## Calculated elastic constant C33, minimum optical phonon frequency, Debye temperature and Poisson's ratio of crystals of space group R-3m that contain sulfur

In the table that follows, each of 8 crystals of space group R-3m that contain sulfur is listed with its elastic constant C33, minimum optical phonon frequency, Debye temperature and Poisson's ratio, as calculated in UPET with PET-OMat-S.

| crystal | C33 (GPa) | min. optical phonon at Γ (cm⁻¹) | elastic Debye temperature (K) | Poisson's ratio |
|---|---|---|---|---|
| Mn2TeS | 107.52 | 92.64 | 296.2 | 0.2280 |
| LiGaS2 | 124.09 | 141.56 | 464.7 | 0.1936 |
| Li4SeS | 74.94 | 107.18 | 444.4 | 0.2082 |
| Pt4GeS5 | 122.86 | -111.12 | 228.4 | 0.3769 |
| Mg4SnSe3S2 | 108.42 | 51.96 | 355.4 | 0.2565 |
| Ti2Ni3S2 | 259.28 | -77.34 | 410.5 | 0.3293 |
| Ge2SeS | 82.94 | -116.71 | 311.1 | 0.2536 |
| CuSbS2 | 95.14 | -51.62 | 161.1 | 0.4421 |

The minimum optical phonon frequency ranges from -116.71 cm⁻¹ for Ge2SeS up to 141.56 cm⁻¹ for LiGaS2. There is a general tendency for the minimum optical phonon frequency to be lower in crystals whose Poisson's ratio is higher, even if not every pair follows it. A case that runs against it is CuSbS2, whose Poisson's ratio of 0.4421 exceeds the 0.2536 of Ge2SeS, while its minimum optical phonon frequency of -51.62 cm⁻¹ is higher than the value for Ge2SeS, -116.71 cm⁻¹. Compare Mg4SnSe3S2 and Ge2SeS. Their Poisson's ratio is almost equal (0.2565 and 0.2536), while the minimum optical phonon frequency is 51.96 cm⁻¹ for the first and -116.71 cm⁻¹ for the second. Some of the phonon frequencies listed in the table are negative. These are imaginary frequencies written with a minus sign, and their presence means that the structure, as given, is not stable.